## Transverse speeds of sound of crystals that contain fluorine

Below are the transverse speeds of sound of 8 crystals that contain fluorine. The calculations used PET-MAD-S 1.6 as implemented in UPET. The mean atomic mass was obtained from the formula and is not an output of the runs. Keep in mind that such calculations do not show whether a crystal can be made. Some of the crystals listed exist only on paper.

```
crystal	structure	mean atomic mass (u)	transverse speed of sound (km/s)
MgZnH3F	Cm	18.62	3.1
Na3ClF2	C2/m	23.74	2.6
SrZnF4	Cmc2_1	38.17	2.5
Ba4H3Cl4F	I-42m	59.43	2.1
CsReN2F2	C2/c	64.19	1.5
AgBiF4	Pmn2_1	65.47	1.5
BaAsF	Cmcm	77.08	2.0
Ag2BrF	R-3m	78.66	1.3
```

The transverse speed of sound and the mean atomic mass tend to move in opposite directions: a higher transverse speed of sound usually comes with a lower mean atomic mass. BaAsF and CsReN2F2 run counter to this tendency. The transverse speed of sound of BaAsF (2.0 km/s) exceeds that of CsReN2F2 (1.5 km/s), whereas the mean atomic mass of BaAsF (77.08 u) is higher than that of CsReN2F2 (64.19 u). MgZnH3F has the highest transverse speed of sound in the table, 3.1 km/s, and Ag2BrF has the lowest transverse speed of sound, 1.3 km/s.